## Crystals that contain germanium: minimum direct gap, density and mean nearest-neighbour distance

For 9 crystals that contain germanium, the table gives the minimum direct gap, density and mean nearest-neighbour distance as calculated in VASP at the PBEsol level. The mean atomic mass was obtained from the formula and is not an output of the runs.

| crystal | minimum direct gap (eV) | density (g/cm³) | mean nearest-neighbour distance (Å) | mean atomic mass (u) |
|---|---|---|---|---|
| Ge3SnSe8 (P-4) | 1.329 | 4.8 | 2.3888 | 80.7 |
| HfGeN2 (C2/m) | 1.175 | 9.4 | 2.1529 | 69.8 |
| Si7Ge4Sn (Cm) | 0.163 | 3.8 | 2.3862 | 50.5 |
| ScTaGe2O6 (Amm2) | 3.033 | 5.9 | 1.9242 | 46.7 |
| GeC (R-3m) | 1.696 | 5.7 | 1.7778 | 42.3 |
| HfSiGeO6 (P1) | 4.543 | 4.4 | 1.6978 | 41.7 |
| Si11Ge3 (Imm2) | 0.365 | 3.0 | 2.3673 | 37.6 |
| SiGe2SnO8 (P-1) | 1.802 | 6.0 | 1.8454 | 35.0 |
| Mg2Zn2SiGeO8 (Cm) | 2.132 | 4.2 | 1.7764 | 29.1 |

Crystals with a larger minimum direct gap mostly have a smaller mean nearest-neighbour distance. Ge3SnSe8 and Si11Ge3 run counter to this tendency. The minimum direct gap of Ge3SnSe8 (1.329 eV) exceeds that of Si11Ge3 (0.365 eV), whereas the mean nearest-neighbour distance of Ge3SnSe8 (2.3888 Å) is larger than that of Si11Ge3 (2.3673 Å). The mean minimum direct gap is 2.877 eV among the 4 crystals that contain oxygen and 0.946 eV among the rest. The minimum direct gap ranges from 0.163 eV for Si7Ge4Sn to 4.543 eV for HfSiGeO6.